## Calculated values of longitudinal speed of sound and maximum zone-centre phonon frequency without LO shift across crystals that contain nitrogen

The data set covers 18 crystals that contain nitrogen. For each of them the longitudinal speed of sound and maximum zone-centre phonon frequency without LO shift were calculated in VASP 6.6.1 with PBEsol, and the results are listed in the table.

```
crystal    structure  longitudinal speed of sound (km/s)  max. phonon at Γ, no LO shift (cm⁻¹)
ZrVN2           R-3m                               8.540                                 577.2
TaNb2N3          R32                               7.900                                 575.0
NaS3N           R-3c                               3.670                                 813.6
Nb2W2CN         P4mm                               6.565                                 652.0
AlBAsN          P3m1                               8.239                                 859.1
ZrNbCN          P3m1                               8.089                                 710.4
AlN        NiAs type                              11.201                                 785.7
LaVBN         P4/nmm                               6.149                                1021.8
Sc2AlInN4     P4/mmm                               8.429                                 740.7
Ga4As3N        P-43m                               5.068                                 434.7
B2PN           P-4m2                              12.703                                 906.9
Sr3SbN         Pm-3m                               4.654                                 238.8
Ga2InAsN2       P3m1                               5.275                                 597.0
Cu2CN2        I4/mmm                               5.719                                1973.3
Ta2MoN3        P-6m2                               6.942                                 600.6
Nb6CN2         P-31m                               7.319                                 663.3
RbN3            R-3m                               3.030                                2187.9
HfV2CN2       I4/mmm                               7.352                                 711.6
```

In this table, the maximum zone-centre phonon frequency without LO shift and the longitudinal speed of sound show no clear relation to each other. The maximum zone-centre phonon frequency without LO shift is highest for RbN3, with 2187.9 cm⁻¹, and lowest for Sr3SbN, with 238.8 cm⁻¹.